The table below lists the distance to the site's neighbours and change in volume per atom of 9 point defects in crystals that contain arsenic, all calculated with LDA in VASP 6.6.1.

```
crystal,crystal structure,defect,mean distance to neighbours (Å),change in volume (%)
LiAsO3,R-3,"Bi-doped, cell of 40 atoms",2.0822,3.807
CuAsN2,I-42d,"Sn-doped, cell of 32 atoms",2.0346,2.178
In2SbAs,P-4m2,12.5% Sn,2.6678,1.608
AlGaInAs3,Pmm2,"Ge-doped, cell of 24 atoms",2.4870,1.297
In5AsP4,R3m,5% Pb,2.6853,1.179
GaAs,Pa-3,"Sn-doped, cell of 32 atoms",2.5931,1.156
Cd2AsBr,R3m,"In-doped, cell of 28 atoms",2.5623,0.750
InAs,zinc blende,"Al-doped, cell of 32 atoms",2.4683,-1.326
AlBAs2,R3m,"S-doped, cell of 28 atoms",1.9887,-1.963
```

Of the crystals in the table, Bi-doped LiAsO3 has the largest change in volume per atom, 3.807 %, and S-doped AlBAs2 has the smallest, -1.963 %. Knowing the distance to the site's neighbours of a crystal here tells us little about its change in volume per atom.